For 12 crystals of space group R3m, the Debye temperature, Poisson's ratio and elastic constant C12 were calculated with Stillinger-Weber, using LAMMPS 22 Jul 2025. The values are given in the table below.

| crystal | elastic Debye temperature (K) | Poisson's ratio | C12 (GPa) |
|---|---|---|---|
| Cd3HgTe3S | 194 | 0.30 | 32 |
| Cd5Se4S | 268 | 0.25 | 33 |
| Cd4HgSe4S | 244 | 0.27 | 35 |
| Zn6HgTe7 | 192 | 0.33 | 38 |
| Zn5Cd2Te7 | 203 | 0.32 | 38 |
| ZnCd2HgSe2S2 | 267 | 0.28 | 40 |
| Zn2Cd3Te3S2 | 230 | 0.32 | 41 |
| ZnSe | 266 | 0.31 | 45 |
| Zn5Cd2Se7 | 268 | 0.30 | 46 |
| Zn4CdS5 | 318 | 0.34 | 56 |
| Zn5Cd2S7 | 331 | 0.32 | 57 |
| Zn2CdHgS4 | 292 | 0.33 | 59 |

The elastic constant C12 ranges from 32 GPa for Cd3HgTe3S to 59 GPa for Zn2CdHgS4. As a rule, the crystals with the higher Debye temperature are also those with the higher elastic constant C12. Cd5Se4S and Zn2Cd3Te3S2 run against this tendency. Although Cd5Se4S has the higher Debye temperature (268 K, compared with 230 K for Zn2Cd3Te3S2), its elastic constant C12 of 33 GPa is lower than the 41 GPa of Zn2Cd3Te3S2. For the 9 crystals that contain zinc, the mean elastic constant C12 is 47 GPa. For the remaining crystals it is 33 GPa. Along Zn5Cd2S7 57 GPa, Zn5Cd2Se7 46 GPa, Zn5Cd2Te7 38 GPa, where only one element moves down its group, each step is accompanied by a fall in the elastic constant C12.